**A table of change in volume per atom, density of states near the Fermi level and distance to the site's neighbours for point defects in crystals that contain tin**

We calculated the change in volume per atom, density of states near the Fermi level and distance to the site's neighbours of 6 point defects in crystals that contain tin with r2SCAN+D3(BJ)-ATM, using the unnamed plane-wave code, and list them in the table.

| crystal | crystal structure | defect | change in volume (%) | DOS within 0.4 eV of the Fermi level (states/eV per atom) | mean distance to neighbours (Å) |
|---|---|---|---|---|---|
| Si5Ge2SnC4 | P3m1 | 20% Ga | 1.8 | 0.1 | 2.06 |
| Si2GeSnC2 | Imm2 | B-doped, cell of 30 atoms | -0.8 | 0.2 | 1.60 |
| SnO | P4/nmm | 25% H, −0.75% biaxial strain in the (001) plane | -5.9 | 0.3 | 2.29 |
| Sn4As3P | Pm-3m | Sb-doped, cell of 32 atoms | 0.1 | 0.3 | 2.85 |
| AuSn | NiAs type | Pd-doped, cell of 32 atoms | -0.8 | 0.3 | 2.78 |
| Re3SnTe4S4 | R3m | Bi-doped, cell of 48 atoms | 0.6 | 0.4 | 2.89 |

At 2.89 Å, the distance to the site's neighbours of Bi-doped Re3SnTe4S4 is the largest in the table. At the other end stands B-doped Si2GeSnC2, whose distance to the site's neighbours of 1.60 Å is the smallest. On the whole, the density of states near the Fermi level is higher where the distance to the site's neighbours is larger, although the rule is not strict. Si5Ge2SnC4 with 20% Ga and B-doped Si2GeSnC2 provide a counterexample. The distance to the site's neighbours of Si5Ge2SnC4 with 20% Ga is larger (2.06 Å against 1.60 Å), but the density of states near the Fermi level of Si5Ge2SnC4 with 20% Ga is lower (0.1 states/eV per atom against 0.2 states/eV per atom).